# Calculated formation energy, elastic constant C13 and volume per atom of crystals of three elements

In this table you will find 11 crystals of three elements. I computed their formation energy, elastic constant C13 and volume per atom with MACE-MPA-0, running MACE 0.3.16.

```
crystal             formation energy (eV/atom)  C13 (GPa)  volume per atom (Å³)
Cr2AlGe (P6_3/mmc)                       0.168      42.58                 13.75
CoNi2Ru (P3m1)                           0.113     110.02                 11.77
RuMoN2 (P-3m1)                           0.100     176.42                  9.83
CoNi6Cu (P4/mmm)                         0.011     159.84                 11.07
In3SbP2 (I-4m2)                         −0.169      45.86                 29.56
CoMoSi4 (R-3m)                          −0.248      87.63                 14.05
ZrTaGe2 (P4/mmm)                        −0.367      33.54                 18.90
AlRhIr (P3m1)                           −0.471     143.72                 14.11
Cs3CuO (P6_3/mmc)                       −0.479       5.45                 39.54
MgZn4O5 (I-4m2)                         −1.805     111.78                 12.38
Al2Cd3O6 (R3m)                          −1.870      92.35                 12.89
```

I find the highest elastic constant C13 for RuMoN2, at 176.42 GPa, and the lowest for Cs3CuO, at 5.45 GPa. Where the volume per atom is larger, the elastic constant C13 is mostly lower. Compare AlRhIr and Al2Cd3O6. The volume per atom is 14.11 Å³ for AlRhIr and 12.89 Å³ for Al2Cd3O6, the elastic constant C13 143.72 GPa and 92.35 GPa. Here the crystal with the larger volume per atom has the higher elastic constant C13, contrary to the trend.